Calculations with TPSS in VASP gave the band gaps of 10 crystals that contain cadmium. The table below shows the results. The geometries come from an earlier relaxation with PBE. Unlike the other values, the mean atomic mass follows directly from the formula.

```
crystal,structure,band gap (eV),mean atomic mass (u)
Zn3CdSe4,R3m,0.932,78
ZnCdTe2,R-3m,0.000,108
Cd4SeS3,P3m1,0.876,78
Mn2CdFe4Ge,R-3m,0.000,65
MgCdSn2O6,R3,1.681,47
CdPbCl4,P4/mmm,2.263,77
Zn5CdTeS5,P3m1,0.000,61
Ba3Cd2Sb4,C2/m,0.000,125
Al2CdGeC,P3m1,0.000,50
CdPbF4,P4/mmm,3.155,66
```

These crystals show no clear trend in the band gap with the mean atomic mass. Zn3CdSe4 and CdPbCl4 show how the band gap can differ at a similar mean atomic mass. The mean atomic mass is 78 u and 77 u. The band gap is 0.932 eV and 2.263 eV. Whether all of these crystals can be made is not shown by such calculations. Some of them exist only on paper.